Table of density, minimum direct gap and mean nearest-neighbour distance for crystals that contain titanium

This table covers 7 crystals that contain titanium. For each crystal it gives density, minimum direct gap and mean nearest-neighbour distance. The values come from revPBE calculations run in ABINIT.

| crystal | density (g/cm³) | minimum direct gap (eV) | mean nearest-neighbour distance (Å) |
|---|---|---|---|
| HfTiS4 (P-4m2) | 4.944 | 0.384 | 2.487 |
| TiO2 (fluorite) | 4.642 | 1.828 | 2.101 |
| BaTiO3 (cubic perovskite) | 5.869 | 1.939 | 2.188 |
| TiGeO3 (cubic perovskite) | 4.716 | 2.227 | 2.112 |
| CaTiO3 (cubic perovskite) | 3.794 | 2.385 | 2.114 |
| HfTiO4 (P-4m2) | 7.320 | 2.477 | 1.982 |
| TiO2 (Fd-3m) | 1.774 | 3.265 | 1.824 |

Sorting by minimum direct gap gives a rough picture of the mean nearest-neighbour distance. Crystals with a larger minimum direct gap mostly have a smaller mean nearest-neighbour distance. CaTiO3 and TiO2 (fluorite) are an example of an exception. Although the minimum direct gap of CaTiO3 is larger, at 2.385 eV against 1.828 eV, its mean nearest-neighbour distance is larger, at 2.114 Å against 2.101 Å.